Films with (110) faces and their ionisation energy and band gap

For 16 films with (110) faces I have computed the ionisation energy and band gap with PBE, using CP2K. The results are collected in the table below. I did not relax the structures with the method used for the properties but beforehand, with LDA.

```
crystal         crystal structure                    film  ionisation energy (eV)  band gap (eV)
YScAl2N4(110)                   –   8 Å, Y at the surface                   1.798            0.3
GaSb(110)             zinc blende                  12.8 Å                   4.370            0.5
In2SbP(110)                     –   9 Å, P at the surface                   4.862            0.6
In2SbAs(110)                    –  9 Å, As at the surface                   4.691            0.7
InSb(110)                       –  9 Å, Sb at the surface                   4.515            0.8
ZnGeAs2(110)                I-42d                   4.0 Å                   5.365            1.0
ScAl2GaN4(110)                  –  8 Å, Ga at the surface                   4.818            1.2
ScAlN2(110)                     –  8 Å, Sc at the surface                   3.506            1.3
Ge(110)                      Ia-3         4.9 Å, H-capped                   4.866            1.5
ZnSe(110)             zinc blende                   9.8 Å                   5.544            1.9
TiO2(110)                P4_2/mnm                  12.9 Å                   7.352            2.1
Ga2S3(110)                   Imm2                  13.7 Å                   6.395            2.3
BaS(110)                rock salt                   4.4 Å                   3.920            2.5
AgGaS2(110)                 I-42d                   4.0 Å                   6.202            2.6
ZrO2(110)                I4_1/amd                   7.0 Å                   5.768            3.4
ZrSiO4(110)              I4_1/amd                   7.0 Å                   7.784            4.3
```

The band gap ranges from 0.3 eV for YScAl2N4(110) to 4.3 eV for ZrSiO4(110). There is a tendency, though not a strict one, for the ionisation energy to increase with the band gap. Consider BaS(110) and ZnGeAs2(110). The band gap is 2.5 eV for BaS(110) and 1.0 eV for ZnGeAs2(110), so BaS(110) has the larger band gap. Its ionisation energy, however, is lower: 3.920 eV, as against 5.365 eV. The 3 crystals that contain oxygen have a mean band gap of 3.3 eV, the others one of 1.3 eV.